Product of resistivity and mean free path, mean nearest-neighbour distance, density of states near the Fermi level and Drude plasma energy of 8 crystals of the CsCl type, from PW91 calculations in VASP 6.6.1.

```
crystal,resistivity × mean free path (×10⁻¹⁶ Ω m²),mean nearest-neighbour distance (Å),DOS within 0.2 eV of the Fermi level (states/eV per atom),Drude plasma energy (eV)
TaV,3.90,2.7463,1.8,8.076
AlFe,6.12,2.4882,1.1,5.711
TaMo,6.89,2.8005,0.6,7.898
TaSi,6.99,2.7353,0.8,6.491
GaNi,7.20,2.5285,0.4,7.094
AlNi,7.36,2.5044,0.4,7.175
MnAu,8.22,2.7822,0.7,6.912
AlCo,17.05,2.4689,0.4,3.992
```

TaMo has the largest mean nearest-neighbour distance (2.8005 Å), and AlCo has the smallest mean nearest-neighbour distance (2.4689 Å). Where Drude plasma energy is higher, mean nearest-neighbour distance is mostly larger as well. An exception is AlNi: its Drude plasma energy is higher than that of TaSi (7.175 eV against 6.491 eV), yet its mean nearest-neighbour distance is smaller (2.5044 Å against 2.7353 Å).